## Calculated density and mean nearest-neighbour distance of crystals of space group Pnma

Calculated density and mean nearest-neighbour distance for 11 crystals of space group Pnma. Method: PBEsol. Code: VASP 6.6.1. The mean atomic mass column comes from the formula, not from the calculations.

```
crystal  density (g/cm³)  mean atomic mass (u)  mean nearest-neighbour distance (Å)
Bi2S3                7.0                   103                                 2.68
Ba2SiO4              5.6                    52                                 1.93
HfNiGe              11.5                   103                                 2.49
AlGa                 4.5                    48                                 2.64
LiNb2O5              4.2                    34                                 1.89
LaGaO3               7.2                    51                                 2.06
MoO3                 4.6                    36                                 1.89
YAl3Ni               4.4                    46                                 2.52
TaAgS3               5.9                    77                                 2.37
CaCuBi               7.5                   104                                 2.84
RbLiO                3.6                    36                                 2.21
```

Density and mean atomic mass tend to rise together here. There are exceptions. One case that does not fit: LaGaO3 against TaAgS3. The density of LaGaO3 is higher (7.2 g/cm³ against 5.9 g/cm³). Its mean atomic mass is lower (51 u against 77 u). Volume per atom: 21.5 Å³ for TaAgS3, 11.8 Å³ for LaGaO3. Density is mean atomic mass over volume per atom. So TaAgS3 is less dense than LaGaO3, although its atoms are heavier. Largest value of density is for HfNiGe (11.5 g/cm³). Smallest is for RbLiO (3.6 g/cm³).